I calculated the density, degree of spin polarisation near the Fermi level and maximum atomic spin moment of 10 crystals that contain ruthenium with PBE, using GPAW, and collected the results in the following table.

```
crystal             density (g/cm³)  degree of spin polarisation (%)  max. spin moment of an atom (μB)
RuRe (CsCl type)               16.3                              7.5                              0.33
Al3CoCuRu (Amm2)                6.5                              5.4                              0.44
CoCuRu (I4mm)                  10.1                              0.4                              0.61
CoRuSiGe (P4mm)                 8.6                             16.0                              0.77
NbCoNiRu (Pmmm)                 9.9                              8.8                              0.83
CoRuH3 (Cmcm)                   7.8                             62.3                              1.44
CoNiRu2 (P4/mmm)               10.6                             32.1                              1.60
CoRu (Cmmm)                    10.3                             17.3                              1.75
MnRu3 (Pmmm)                   11.1                              6.2                              1.91
MnCo2RuSn2 (P-3m1)              9.6                             45.6                              3.26
```

RuRe came out with the highest density, 16.3 g/cm³, and Al3CoCuRu with the lowest density, 6.5 g/cm³. Across the table, the degree of spin polarisation near the Fermi level did not follow the density in any clear way.